Crystals of space group P4/mmm compared by longitudinal speed of sound and elastic constant C13

Each row gives the calculated longitudinal speed of sound and elastic constant C13 of one of 11 crystals of space group P4/mmm (MACE-MPA-0, MACE 0.3.16).

| crystal | longitudinal speed of sound (km/s) | C13 (GPa) |
|---|---|---|
| CaMgHf2P4 | 5.430 | 35.60 |
| HfNbO4 | 6.786 | 135.11 |
| TiTaGe2 | 5.140 | 51.48 |
| MnFeNi6 | 6.228 | 152.82 |
| NiMoSi2 | 6.950 | 207.03 |
| Sr3Hf2NbO9 | 6.466 | 80.77 |
| In2TeSe | 3.122 | 27.23 |
| BaTa2PbO6 | 5.219 | 108.31 |
| Al2CoAg | 5.602 | 122.71 |
| SrAl2PbO6 | 5.651 | 91.31 |
| Zr2CO | 7.645 | 141.33 |

At the extremes of longitudinal speed of sound stand Zr2CO with 7.645 km/s and In2TeSe with 3.122 km/s. The longitudinal speed of sound mostly rises with the elastic constant C13: a higher elastic constant C13 tends to come with a higher longitudinal speed of sound. Compare Al2CoAg and Sr3Hf2NbO9: the elastic constant C13 is 122.71 GPa against 80.77 GPa, so higher for Al2CoAg, but the longitudinal speed of sound of Al2CoAg, 5.602 km/s, is lower than the 6.466 km/s of Sr3Hf2NbO9.